### Computed bulk modulus, elastic constant C44, elastic constant C33 and minimum optical phonon frequency across crystals that contain tungsten

We report the bulk modulus, elastic constant C44, elastic constant C33 and minimum optical phonon frequency of 8 crystals that contain tungsten, calculated at the optB88-vdW level with CP2K.

| crystal | bulk modulus (GPa) | C44 (GPa) | C33 (GPa) | min. optical phonon at Γ (cm⁻¹) |
|---|---|---|---|---|
| WTe2 (R3m) | 36.80 | 11.60 | 36.80 | 116.9 |
| WSnSe2S2 (P3m1) | 40.18 | 10.61 | 39.19 | 22.2 |
| ZrWTe2S2 (P-6m2) | 42.05 | 11.09 | 51.55 | 21.8 |
| ReWSe2S2 (P-6m2) | 49.31 | 11.96 | 50.36 | 21.4 |
| WMoTe4 (P-6m2) | 36.57 | 13.56 | 39.73 | 19.4 |
| NbWTe2Se2 (P3m1) | 40.29 | 6.91 | 45.20 | 15.8 |
| La2WS6 (R-3) | 60.98 | 31.71 | 92.84 | -159.0 |
| WO3 (P4/nmm) | 168.31 | 58.99 | 197.41 | -184.8 |

WTe2 shows the highest minimum optical phonon frequency in the table, at 116.9 cm⁻¹, while WO3 shows the lowest, at -184.8 cm⁻¹. The elastic constant C33 and the minimum optical phonon frequency broadly move in opposite directions: where the elastic constant C33 is higher, the minimum optical phonon frequency is mostly lower. The trend does not hold for ZrWTe2S2 and WMoTe4. Although ZrWTe2S2 has the higher elastic constant C33 (51.55 GPa versus 39.73 GPa), its minimum optical phonon frequency of 21.8 cm⁻¹ is higher than the 19.4 cm⁻¹ of WMoTe4. The 4 crystals that contain tellurium have a mean minimum optical phonon frequency of 43.5 cm⁻¹, compared with -75.0 cm⁻¹ for the rest. In the phonon table, negative frequencies denote imaginary modes, which indicate that the structure is not stable in this form. Not all of these crystals are known to be makeable, since calculations of this kind cannot show that, and some exist only on paper.